Calculated values of the elastic constant C44 and density of states near the Fermi level are presented for 10 crystals of space group F-43m. The calculations were carried out with VASP at the PBEsol level.

```json
[
  {"crystal": "LiCdAuSn", "C44 (GPa)": 30.6, "DOS within 0.2 eV of the Fermi level (states/eV per atom)": 0.25},
  {"crystal": "GaCu2Ag", "C44 (GPa)": 65.9, "DOS within 0.2 eV of the Fermi level (states/eV per atom)": 0.27},
  {"crystal": "Li2ZnIr", "C44 (GPa)": 71.0, "DOS within 0.2 eV of the Fermi level (states/eV per atom)": 0.31},
  {"crystal": "Li2TlCd", "C44 (GPa)": 37.6, "DOS within 0.2 eV of the Fermi level (states/eV per atom)": 0.25},
  {"crystal": "Li2InAg", "C44 (GPa)": 41.3, "DOS within 0.2 eV of the Fermi level (states/eV per atom)": 0.32},
  {"crystal": "CoNiCuSn", "C44 (GPa)": 97.5, "DOS within 0.2 eV of the Fermi level (states/eV per atom)": 0.87},
  {"crystal": "InCu2Ag", "C44 (GPa)": 47.8, "DOS within 0.2 eV of the Fermi level (states/eV per atom)": 0.27},
  {"crystal": "Be5Co", "C44 (GPa)": 146.6, "DOS within 0.2 eV of the Fermi level (states/eV per atom)": 0.46},
  {"crystal": "LiGaCdPt", "C44 (GPa)": 49.2, "DOS within 0.2 eV of the Fermi level (states/eV per atom)": 0.29},
  {"crystal": "AlCu2Ag", "C44 (GPa)": 81.3, "DOS within 0.2 eV of the Fermi level (states/eV per atom)": 0.26}
]
```

On the whole, the data show a positive tendency, with a higher elastic constant C44 mostly found alongside a higher density of states near the Fermi level. One exception is Li2InAg relative to AlCu2Ag. The density of states near the Fermi level is 0.32 states/eV per atom for Li2InAg and 0.26 states/eV per atom for AlCu2Ag, but the elastic constant C44 of Li2InAg, 41.3 GPa, is lower than the 81.3 GPa of AlCu2Ag. The elastic constant C44 is highest for Be5Co, at 146.6 GPa, and lowest for LiCdAuSn, at 30.6 GPa.